Calculated elastic constant C12, entropy at 298 K, maximum zone-centre phonon frequency without LO shift and linear thermal expansion coefficient at 300 K of crystals that contain aluminium

Listed below are the elastic constant C12, entropy at 298 K, maximum zone-centre phonon frequency without LO shift and linear thermal expansion coefficient at 300 K of 13 crystals that contain aluminium, as obtained from calculations at the PET-OMAD-S level with UPET.

\begin{tabular}{lrrrrr}
\hline
crystal & structure & C12 (GPa) & entropy at 298 K (J/(K·mol of atoms)) & max. phonon at Γ, no LO shift (cm⁻¹) & linear thermal expansion at 300 K (×10⁻⁶/K) \\
\hline
Al3Ag & I4/mmm & 69.23 & 33.9 & 276.2 & 26.2 \\
Al3Ag & P4/mmm & 73.78 & 31.1 & 291.7 & 20.0 \\
Al2NiCu & R3m & 89.85 & 28.6 & 358.0 & 18.0 \\
LaAlGe & I4\_1md & 50.23 & 36.1 & 344.2 & 16.5 \\
HfAlPd2 & Heusler & 144.15 & 40.8 & 239.2 & 13.3 \\
InAlN2 & R-3m & 148.42 & 17.4 & 618.1 & 12.2 \\
Al3PtRhIr & P4mm & 135.26 & 30.0 & 377.3 & 10.4 \\
Al2NiRu & Heusler & 143.75 & 23.8 & 343.0 & 9.6 \\
Sc2AlN3 & P-3m1 & 121.88 & 14.2 & 698.5 & 7.4 \\
AlB2As3 & I-4m2 & 43.72 & 21.0 & 657.1 & 4.6 \\
Al4SbAs3 & I-42m & 46.38 & 29.6 & 362.2 & 3.2 \\
Al3Sb2P & P3m1 & 39.99 & 30.1 & 407.2 & 2.9 \\
Al3PN2 & I-4m2 & 83.26 & 14.9 & 634.9 & 2.7 \\
\hline
\end{tabular}

Sc2AlN3 shows the highest maximum zone-centre phonon frequency without LO shift in the set, 698.5 cm⁻¹, while the lowest maximum zone-centre phonon frequency without LO shift, 239.2 cm⁻¹, is found for HfAlPd2. In the majority of cases, the crystals of higher maximum zone-centre phonon frequency without LO shift are those of lower entropy at 298 K. An exception is Al3Sb2P. Its maximum zone-centre phonon frequency without LO shift (407.2 cm⁻¹) is higher than that of Al2NiRu (343.0 cm⁻¹), yet its entropy at 298 K, 30.1 J/(K·mol of atoms), is higher than the 23.8 J/(K·mol of atoms) of Al2NiRu. Another departure is seen for LaAlGe relative to Al3Ag (P4/mmm), where a higher maximum zone-centre phonon frequency without LO shift of 344.2 cm⁻¹, against 291.7 cm⁻¹, is accompanied by an entropy at 298 K that is higher (36.1 J/(K·mol of atoms) as opposed to 31.1 J/(K·mol of atoms) for Al3Ag (P4/mmm)). Although LaAlGe and Al2NiRu are close in maximum zone-centre phonon frequency without LO shift, at 344.2 cm⁻¹ and 343.0 cm⁻¹, their entropy at 298 K differs markedly, being 36.1 J/(K·mol of atoms) and 23.8 J/(K·mol of atoms) respectively. Of the crystals in the table, 3 contain nitrogen. Their maximum zone-centre phonon frequency without LO shift averages 650.5 cm⁻¹, against 365.6 cm⁻¹ for the others.